### Computed maximum zone-centre phonon frequency without LO shift and volume per atom for a set of crystals of three elements

This table contains calculated maximum zone-centre phonon frequency without LO shift and volume per atom for 10 crystals of three elements. Method: PBEsol. Code: CP2K 2026.2.

| crystal | max. phonon at Γ, no LO shift (cm⁻¹) | volume per atom (Å³) |
|---|---|---|
| LiZnSn2 (P-3m1) | 362.9 | 22.12 |
| In2SnTe (I-42d) | 188.2 | 36.94 |
| HfTiN2 (P-6m2) | 689.9 | 10.38 |
| HfSnS4 (Imma) | 329.3 | 22.97 |
| Zn3Te2Se (Imm2) | 215.6 | 26.60 |
| AlInS3 (P6_3/mmc) | 447.8 | 20.63 |
| InAgS2 (I-42d) | 310.9 | 24.16 |
| CdPb2S3 (P-3m1) | 240.8 | 24.43 |
| TaGe2B (P3m1) | 546.7 | 17.05 |
| GeSnO4 (Cmmm) | 730.8 | 11.18 |

The table shows a broad inverse relation between maximum zone-centre phonon frequency without LO shift and volume per atom: a higher maximum zone-centre phonon frequency without LO shift usually accompanies a smaller volume per atom. Counter to this, GeSnO4 combines a higher maximum zone-centre phonon frequency without LO shift than HfTiN2 (730.8 cm⁻¹ against 689.9 cm⁻¹) with a larger volume per atom (11.18 Å³ against 10.38 Å³).